C-axis product of resistivity and mean free path and basal-plane Drude plasma energy of crystals that contain ruthenium

Listed below are the c-axis product of resistivity and mean free path and basal-plane Drude plasma energy of 7 crystals that contain ruthenium. All values were calculated with PBE using FLEUR MaX-R8.1. The calculations were based on structures previously relaxed with PBEsol.

| crystal | c-axis product of resistivity and mean free path (×10⁻¹⁶ Ω m²) | basal-plane Drude plasma energy (eV) |
|---|---|---|
| RuMo (WC type) | 7.2 | 7.68 |
| NiRu (R-3m) | 4.9 | 7.96 |
| RhRu (R-3m) | 4.7 | 9.59 |
| IrRu (WC type) | 4.7 | 8.23 |
| RuOs (WC type) | 4.1 | 8.16 |
| FeRu (WC type) | 3.9 | 7.31 |
| PtRu (P4/mmm) | 3.4 | 8.66 |

Sorting by the basal-plane Drude plasma energy does not bring the c-axis product of resistivity and mean free path into any recognisable order. Among the crystals listed, the c-axis product of resistivity and mean free path is largest for RuMo at 7.2 ×10⁻¹⁶ Ω m² and smallest for PtRu at 3.4 ×10⁻¹⁶ Ω m².